## Films with (110) faces: work function and maximum atomic spin moment

We have now calculated the work function and maximum atomic spin moment for 14 films with (110) faces, using LDA in GPAW, and the results are collected in the table.

```
crystal         crystal structure                    film  work function (eV)  max. spin moment of an atom (μB)
Cr3Te(110)                  Fm-3m                   4.2 Å               4.380                              0.00
CeBi2Te3(110)                   –  8 Å, Bi at the surface               4.436                              0.51
In2CoNi(110)               P4/mmm                   4.3 Å               4.647                              0.97
CeTe(110)               CsCl type                   5.3 Å               3.079                              1.08
MnCrGe2(110)              Heusler                   8.2 Å               4.804                              2.01
MnFe3B2(110)                 Fmm2                   3.5 Å               4.669                              2.21
Mn5Al2Ga3(110)                  –  9 Å, Al at the surface               4.641                              2.31
Mn5Ga3Sn2(110)                  –  9 Å, Sn at the surface               4.370                              2.39
MnGa(110)                  P4/mmm                   7.5 Å               4.677                              2.47
FeCoRuSi(110)               F-43m                   4.0 Å               5.058                              2.61
MnZn2Ni(110)               P4/mmm                   3.7 Å               4.699                              2.97
MnCo2Si(110)              Heusler                   3.9 Å               4.988                              2.97
Mn5Ga3Pt2(110)                  –  9 Å, Pt at the surface               5.147                              3.38
MnZnS2(110)                P4/mmm                   4.9 Å               4.722                              3.87
```

As a rough rule here, the larger the maximum atomic spin moment, the larger the work function. Compare Mn5Ga3Sn2(110) with In2CoNi(110). The maximum atomic spin moment is larger for Mn5Ga3Sn2(110) (2.39 μB against 0.97 μB), but the work function of Mn5Ga3Sn2(110) is smaller (4.370 eV against 4.647 eV). The same happens with MnGa(110) and MnCrGe2(110). At 2.47 μB, MnGa(110) has the larger maximum atomic spin moment (2.01 μB for MnCrGe2(110)), and still its work function of 4.677 eV is smaller than the 4.804 eV found for MnCrGe2(110). For the 3 crystals that contain tellurium, the maximum atomic spin moment comes to 0.53 μB on average, against 2.56 μB for the remaining ones.